Calculated volume per atom, elastic constant C13 and formation energy of crystals of space group P-6m2

For 18 crystals of space group P-6m2, the volume per atom, elastic constant C13 and formation energy were calculated with PBEsol in VASP and are given below.

| crystal | volume per atom (Å³) | C13 (GPa) | formation energy (eV/atom) |
|---|---|---|---|
| Mg5HgO6 | 12.383 | 77.6 | −2.243 |
| CaPbO2 | 15.396 | 56.5 | −1.923 |
| Zr2TiNbN4 | 10.814 | 152.7 | −1.727 |
| Y2Se2S | 28.950 | 13.0 | −1.696 |
| TiNb2N3 | 10.279 | 125.9 | −1.464 |
| KSr2AsI2 | 37.014 | 11.7 | −1.460 |
| Y4AsPSe3 | 26.516 | 33.7 | −1.409 |
| Sr2NiCuP2 | 19.752 | 39.9 | −0.868 |
| La2Be3As4 | 23.625 | 32.5 | −0.543 |
| InPd2Sb | 19.779 | 95.7 | −0.463 |
| CsZnSb | 35.187 | 7.1 | −0.371 |
| Na2Be2SbAs | 20.733 | 10.0 | −0.227 |
| Au2SnBi | 23.936 | 67.9 | −0.123 |
| VSnH | 12.338 | 112.0 | −0.065 |
| ZrHf5 | 21.425 | 72.4 | 0.015 |
| InNi3Bi | 15.997 | 64.1 | 0.037 |
| CuRh3 | 13.144 | 160.0 | 0.076 |
| Co2CuAg | 12.384 | 94.7 | 0.349 |

Crystals with a higher elastic constant C13 tend to have a smaller volume per atom. The trend does not hold for Y4AsPSe3 compared with Na2Be2SbAs. With an elastic constant C13 of 33.7 GPa against 10.0 GPa, Y4AsPSe3 still has the larger volume per atom, 26.516 Å³ against 20.733 Å³. A further exception: InPd2Sb has the higher elastic constant C13 (95.7 GPa against 56.5 GPa for CaPbO2), yet its volume per atom is larger (19.779 Å³ against 15.396 Å³). CuRh3 has the highest elastic constant C13 in the table (160.0 GPa), and CsZnSb has the lowest elastic constant C13 (7.1 GPa). The mean elastic constant C13 is 22.0 GPa for the 4 crystals that contain arsenic and 81.4 GPa for all others.